# Crystals of the CsCl type: computed density and elastic constant C12

The table below lists density and elastic constant C12 for 6 crystals of the CsCl type, all calculated with LDA in Quantum ESPRESSO 7.5.

| crystal | density (g/cm³) | C12 (GPa) |
|---|---|---|
| AlIr | 13.884 | 219.36 |
| NbMo | 9.818 | 152.38 |
| AlPd | 8.062 | 165.55 |
| FeSi | 7.012 | 168.22 |
| YMg | 3.697 | 40.73 |
| LiMg | 1.374 | 23.14 |

Sorting by elastic constant C12 mostly sorts by density as well: crystals with a higher elastic constant C12 generally show a higher density. Compare FeSi with NbMo: FeSi has the higher elastic constant C12, 168.22 GPa against 152.38 GPa, and still its density is lower, 7.012 g/cm³ against 9.818 g/cm³. The highest elastic constant C12 in the table belongs to AlIr, at 219.36 GPa, and the lowest to LiMg, at 23.14 GPa.